We calculated the electron affinity, ionisation energy, surface energy and minimum direct gap of 6 films that contain zinc with PBE, using Quantum ESPRESSO, and collect the results in the table below.

| crystal | crystal structure | film | electron affinity (eV) | ionisation energy (eV) | surface energy (J/m²) | minimum direct gap (eV) |
|---|---|---|---|---|---|---|
| ZnCdO2(11-20) | R3m | 6.9 Å | 4.82 | 5.73 | 0.6 | 0.9 |
| ZnSiN2(11-20) | R-3m | 8.5 Å | 4.06 | 5.35 | 1.4 | 1.3 |
| Zn2BeHg2Te5(11-20) | R3m | 6.6 Å | 3.95 | 5.19 | 0.1 | 1.2 |
| Zn2CdO3(100) | C2 | 15.3 Å | 5.06 | 5.63 | 0.8 | 0.6 |
| ZnS(110) | zinc blende | 5.8 Å | 3.62 | 6.05 | 0.4 | 2.4 |
| Zn5SeS4(11-20) | R3m | 3.9 Å | 3.34 | 6.07 | 0.3 | 2.7 |

For the majority of entries, a crystal whose surface energy is higher than that of another also has a larger electron affinity. This trend is not without exceptions. ZnSiN2(11-20) has a higher surface energy than ZnCdO2(11-20) (1.4 J/m² against 0.6 J/m²), yet its electron affinity is smaller (4.06 eV against 4.82 eV). Among the crystals considered, ZnSiN2(11-20) has the highest surface energy (1.4 J/m²), whereas Zn2BeHg2Te5(11-20) has the lowest surface energy (0.1 J/m²).